Listed below are 7 crystals of space group I4/mmm that contain tin. Their lattice parameter a and density were calculated in the unnamed plane-wave code with HISS. Mean atomic mass: from the formula, not from the calculations.

```
crystal      mean atomic mass (u)  a (Å)  density (g/cm³)
GaNi4Sn2Sb                   83.0  5.016             8.26
Ni4AgSn2Sb                   87.7  5.119             8.66
Zr3Sn                        98.1  4.341             7.23
Ni4CuSn2Sb                   82.2  4.987             8.39
Sc2FeGe2Sn4                  85.1  4.387             6.81
Ni4Sn2BiSb                  100.4  5.229             9.32
InNi4Sn2Sb                   88.6  5.095             8.43
```

Crystals with a larger lattice parameter a mostly have a higher density. For GaNi4Sn2Sb the lattice parameter a is larger than for Ni4CuSn2Sb (5.016 Å, 4.987 Å), but the density is lower (8.26 g/cm³, 8.39 g/cm³).